### Screening of crystals that contain aluminium by mean nearest-neighbour distance and density

This table brings together the mean nearest-neighbour distance and density of 7 crystals that contain aluminium. The numbers come from calculations with LDA in SIESTA 5.4.2. One column, the mean atomic mass, is simply worked out from the formula rather than calculated.

```
crystal,structure,mean nearest-neighbour distance (Å),density (g/cm³),mean atomic mass (u)
Al3Au,Cu3Au type,2.815,7.32,69
Al7Ni,I4/mmm,2.670,3.53,31
Al3NiPtRu,P4mm,2.522,9.45,73
GaAlAs2,Pmn2_1,2.444,4.54,62
Cr2Al,I4/mmm,2.415,6.08,44
AlGa2P2N,P3m1,2.125,3.98,40
GaAl3N4,Cm,1.883,4.10,26
```

At the top of the range, the density of Al3NiPtRu is highest, at 9.45 g/cm³. At the bottom sits Al7Ni, with 3.53 g/cm³. There is a general tendency for a higher mean atomic mass to come with a higher density, with some exceptions. Not every crystal fits, though. Cr2Al has a density of 6.08 g/cm³ against 4.54 g/cm³ for GaAlAs2, but its mean atomic mass, at 44 u, is lower than the 62 u of GaAlAs2. The volume per atom of GaAlAs2 is 22.6 Å³, compared with 11.9 Å³ for Cr2Al. That extra room is why GaAlAs2 ends up less dense, despite its heavier atoms.